**Crystals of three elements, minimum direct gap and effective electron mass**

Here are 8 crystals of three elements. Their minimum direct gap and effective electron mass were calculated with mBJ in VASP. Relaxation was done separately, with r2SCAN+D3(BJ). The mean atomic mass column is taken from the formula, not calculated.

| crystal | structure | minimum direct gap (eV) | mean atomic mass (u) | electron mass (mₑ) |
|---|---|---|---|---|
| AlB7N8 | Cm | 3.79 | 13.42 | 1.7 |
| ZnH6C2 | P2_1/c | 5.96 | 10.61 | 1.2 |
| Al4Se3S | P3m1 | 3.05 | 47.11 | 0.7 |
| ZnSnO2 | P4mm | 2.73 | 54.02 | 0.6 |
| MgSnO2 | P4mm | 3.08 | 43.75 | 0.6 |
| CdSnO2 | P4mm | 1.74 | 65.78 | 0.4 |
| In2Se2S | P-3m1 | 1.52 | 83.93 | 0.4 |
| InSbSe3 | R3m | 0.92 | 94.70 | 0.2 |

The minimum direct gap ranges from 0.92 eV for InSbSe3 to 5.96 eV for ZnH6C2. The minimum direct gap and the mean atomic mass put the crystals in exactly opposite order. Split the table: the 3 crystals that contain selenium average 1.83 eV in minimum direct gap, the others 3.46 eV.